**Computed maximum zone-centre phonon frequency without LO shift, volume per atom and bulk modulus in crystals of space group Pmm2**

For this exercise I calculated the maximum zone-centre phonon frequency without LO shift, volume per atom and bulk modulus of 9 crystals of space group Pmm2 with SevenNet-0+D3(BJ), running SevenNet, and collected the results in the table below.

```
crystal	max. phonon at Γ, no LO shift (cm⁻¹)	volume per atom (Å³)	bulk modulus (GPa)
YAgSO	363	18.6	79.39
WMo3S8	419	17.1	71.60
NaYSO	445	22.5	43.98
Ti2IBrN2	499	19.0	41.44
Ti2BrN2F	551	14.6	56.14
HfTiN2Cl2	605	17.8	42.20
Sr2ZrHfO6	784	14.3	155.63
KLiTa2O6	832	12.7	164.49
NaLiTa2O6	865	12.5	167.15
```

Crystals with a higher bulk modulus mostly have a smaller volume per atom. There are exceptions, such as YAgSO and Ti2BrN2F: YAgSO has the higher bulk modulus (79.39 GPa against 56.14 GPa), yet its volume per atom is larger (18.6 Å³ against 14.6 Å³). Averaged over the 3 crystals that contain sulfur, the volume per atom is 19.4 Å³, against 15.2 Å³ for the rest.